## Fermi velocity and maximum atomic spin moment for a set of crystals of three elements

The table lists the Fermi velocity and maximum atomic spin moment of 6 crystals of three elements, all calculated with PBE in FLEUR. Structural relaxation had been done beforehand with PBEsol.

| crystal | structure | mean Fermi velocity (×10⁵ m/s) | max. spin moment of an atom (μB) |
|---|---|---|---|
| TiNi2W | P4/mmm | 2.906 | 0.00 |
| NiReGe | half-Heusler | 1.885 | 0.94 |
| ScCrH2 | Pmmm | 3.268 | 2.22 |
| ZnCoO2 | R-3m | 1.403 | 2.53 |
| ErNiSb | half-Heusler | 0.338 | 2.60 |
| LiErSe2 | R-3m | 0.346 | 2.65 |

Of the crystals in the table, ScCrH2 had the highest Fermi velocity, at 3.268 ×10⁵ m/s, and ErNiSb the lowest, at 0.338 ×10⁵ m/s. In most cases, a larger maximum atomic spin moment went with a lower Fermi velocity. One counterexample was ScCrH2, whose maximum atomic spin moment of 2.22 μB was larger than that of TiNi2W, at 0.00 μB. Its Fermi velocity, 3.268 ×10⁵ m/s, was nevertheless higher than the 2.906 ×10⁵ m/s found for TiNi2W.